**Bismuth-doped crystals: change in volume per atom and distance to the site's neighbours**

Below are change in volume per atom and distance to the site's neighbours of 12 bismuth-doped crystals. All values come from PET-OMat-S+D3(BJ) calculations in UPET.

| crystal | crystal structure | defect | change in volume (%) | mean distance to neighbours (Å) |
|---|---|---|---|---|
| Si5SnC6 | P3m1 | Bi-doped, cell of 48 atoms | 2.78 | 2.1689 |
| Mg2Sn3O8 | P6_3mc | Bi-doped, cell of 26 atoms | 5.01 | 2.2633 |
| WMo3S8 | Imm2 | Bi-doped, cell of 24 atoms | 4.60 | 2.6588 |
| ZrHf2SnS8 | P2/m | Bi-doped, cell of 24 atoms | 2.15 | 2.6916 |
| WMoTeSe3 | P3m1 | Bi-doped, cell of 24 atoms | 4.76 | 2.8054 |
| W4Te2Se3S3 | P3m1 | Bi-doped, cell of 36 atoms | 0.37 | 2.8668 |
| GaIn3Se4 | P3m1 | Bi-doped, cell of 32 atoms | 1.84 | 2.8795 |
| InAs | Imm2 | Bi-doped, +3% biaxial strain in the (110) plane, cell of 32 atoms | 0.93 | 2.9021 |
| Cd2TeSe | R3m | Bi-doped, cell of 28 atoms | 1.91 | 2.9606 |
| ZrSn3Se4S4 | P3m1 | Bi-doped, cell of 36 atoms | 2.02 | 2.9945 |
| Hf4Se7S | Cm | Bi-doped, cell of 24 atoms | 1.23 | 3.0448 |
| Sb2Te2S | R3m | Bi-doped, cell of 35 atoms | -0.50 | 3.1333 |

Of the crystals listed, Bi-doped Sb2Te2S has the largest distance to the site's neighbours (3.1333 Å) and Bi-doped Si5SnC6 the smallest distance to the site's neighbours (2.1689 Å). Where the change in volume per atom is larger, the distance to the site's neighbours is mostly smaller.

One exception is Bi-doped ZrSn3Se4S4 compared with Bi-doped W4Te2Se3S3: its change in volume per atom is larger (2.02 % against 0.37 %), but its distance to the site's neighbours is larger (2.9945 Å against 2.8668 Å). A further deviation concerns Bi-doped WMoTeSe3 and Bi-doped Si5SnC6. Although Bi-doped WMoTeSe3 has the larger change in volume per atom (4.76 %, compared with 2.78 % for Bi-doped Si5SnC6), its distance to the site's neighbours is larger, at 2.8054 Å compared with 2.1689 Å for Bi-doped Si5SnC6.